### Degree of spin polarisation near the Fermi level, maximum atomic spin moment and density of states near the Fermi level of crystals of space group Pmm2

For 11 crystals of space group Pmm2, the degree of spin polarisation near the Fermi level, maximum atomic spin moment and density of states near the Fermi level were calculated with PBEsol in GPAW and are given in the table.

```
crystal     degree of spin polarisation (%)  max. spin moment of an atom (μB)  DOS within 0.2 eV of the Fermi level (states/eV per atom)
TiHClO                                  4.8                             0.685                                                        0.4
Ti3TaN4                                 6.7                             0.368                                                        0.6
Co6PdRu                                20.1                             1.711                                                        1.1
Mn2FePd4Pt                             25.0                             3.739                                                        0.9
Fe4Co3Ni                               35.5                             2.508                                                        1.1
ScTiSb2O6                              53.9                             0.321                                                        0.3
FeNi                                   54.6                             2.610                                                        0.9
Co3Ni2Pt3                              62.2                             1.806                                                        1.2
FeCoNiPd                               69.8                             2.705                                                        1.0
CoNiPd2                                71.8                             1.948                                                        1.0
MgCrPBr                               100.0                             3.305                                                        0.4
```

Among the crystals listed, the density of states near the Fermi level is highest for Co3Ni2Pt3 at 1.2 states/eV per atom and lowest for ScTiSb2O6 at 0.3 states/eV per atom. The maximum atomic spin moment and the density of states near the Fermi level do not appear to be related in any clear way here.